### Crystals of space group Pm-3m that contain bismuth, calculated Poisson's ratio and density

The table lists the Poisson's ratio and density of 6 crystals of space group Pm-3m that contain bismuth, as calculated with PBEsol in VASP 6.6.1. No calculation is needed for the mean atomic mass, which is given by the formula.

| crystal | Poisson's ratio | density (g/cm³) | mean atomic mass (u) |
|---|---|---|---|
| Bi | 0.3512 | 10.38 | 209.0 |
| Sc4Bi3Sb | 0.2835 | 7.47 | 116.1 |
| La4BiSb3 | 0.2745 | 6.91 | 141.2 |
| Y4BiAs3 | 0.2361 | 6.44 | 98.7 |
| Li12BiSb3 | 0.1828 | 3.92 | 41.1 |
| Mg3BiH3 | 0.2394 | 3.21 | 40.7 |

Of all crystals in the table, Li12BiSb3 has the lowest Poisson's ratio (0.1828) and Bi the highest (0.3512). In general, the density is higher where the Poisson's ratio is higher.

This does not hold for every pair. Mg3BiH3 has a higher Poisson's ratio than Y4BiAs3 (0.2394 against 0.2361), but a lower density (3.21 g/cm³ against 6.44 g/cm³). Y4BiAs3 and Mg3BiH3 are almost alike in Poisson's ratio (0.2361, 0.2394) but clearly apart in density (6.44 g/cm³, 3.21 g/cm³).